Crystals that contain tellurium: band gap and formation energy

Using Quantum ESPRESSO and the PBE method, we computed the band gap and formation energy for 12 crystals that contain tellurium, and the table gathers them in one place. One column is different in kind: the mean atomic mass is simply worked out from the formula of each crystal.

| crystal | band gap (eV) | mean atomic mass (u) | formation energy (eV/atom) |
|---|---|---|---|
| LiMn2InTe4 (I-42m) | 1.13 | 93 | -0.397 |
| Zn5Te2Se2S (Cm) | 0.90 | 77 | -0.600 |
| Be3Cd4Te6Se (R3m) | 0.72 | 94 | -0.351 |
| SnPb3Te4 (P4/mmm) | 0.43 | 156 | -0.382 |
| InTe (Pnnm) | 0.30 | 121 | -0.276 |
| Zn3TeS2 (P3m1) | 0.23 | 65 | -0.627 |
| ZnCdHgTe3 (Cc) | 0.18 | 127 | -0.344 |
| GeSnSb2Te5 (Cm) | 0.00 | 119 | -0.108 |
| In2TeSe (P4/mmm) | 0.00 | 109 | -0.347 |
| ZnTe (NiAs type) | 0.00 | 96 | -0.152 |
| Zn2TeSe (P-6m2) | 0.00 | 84 | -0.243 |
| Cd2Ge2Te2SeS (Pmm2) | 0.00 | 92 | -0.267 |

Be3Cd4Te6Se and In2TeSe are a near match in formation energy (-0.351 eV/atom and -0.347 eV/atom) but not in band gap, which is 0.72 eV for Be3Cd4Te6Se and 0.00 eV for In2TeSe. The formation energy and the band gap are broadly linked in an inverse way, in that crystals with a higher formation energy mostly show a smaller band gap.

One exception is Be3Cd4Te6Se. Its formation energy of -0.351 eV/atom is higher than the -0.627 eV/atom of Zn3TeS2, but its band gap, at 0.72 eV, is larger than that of Zn3TeS2, at 0.23 eV. Another case of this kind involves InTe and In2TeSe. With a higher formation energy of -0.276 eV/atom against -0.347 eV/atom for In2TeSe, InTe might be expected to follow the tendency, yet its band gap of 0.30 eV is larger than the 0.00 eV found for In2TeSe.